## Density and volume per atom of crystals that contain magnesium

This table contains 12 crystals that contain magnesium. Their density and volume per atom were computed with PBE in VASP 6.6.1. The mean atomic mass follows from the composition and is therefore not a calculated result.

| crystal | structure | density (g/cm³) | volume per atom (Å³) | mean atomic mass (u) |
|---|---|---|---|---|
| Mg4S | I4/mmm | 1.9 | 23.1 | 25.9 |
| Mg4Se | I-43m | 2.2 | 26.4 | 35.2 |
| MgC | Immm | 2.5 | 11.9 | 18.2 |
| Mg2O | R-3m | 2.6 | 13.7 | 21.5 |
| KMgF3 | C222_1 | 3.0 | 13.2 | 24.1 |
| MgZrH4 | P-6m2 | 3.6 | 9.2 | 19.9 |
| Mg4Au | P1 | 3.7 | 26.8 | 58.8 |
| MgSe | I4/mmm | 4.1 | 20.9 | 51.6 |
| Mg3Se4 | C2/m | 4.1 | 22.3 | 55.5 |
| MgCd3Se4 | Cmm2 | 4.8 | 29.1 | 84.7 |
| MgZn2O3 | Pm | 5.1 | 10.9 | 33.8 |
| MgW | Pm | 10.1 | 17.2 | 104.1 |

Among the crystals listed, MgCd3Se4 has the largest volume per atom, at 29.1 Å³, and MgZrH4 the smallest, at 9.2 Å³. As a rule, crystals whose mean atomic mass is higher also have a larger volume per atom. One departure is seen for MgW, whose mean atomic mass of 104.1 u is higher than the 35.2 u of Mg4Se, while its volume per atom of 17.2 Å³ is smaller than the 26.4 Å³ of Mg4Se.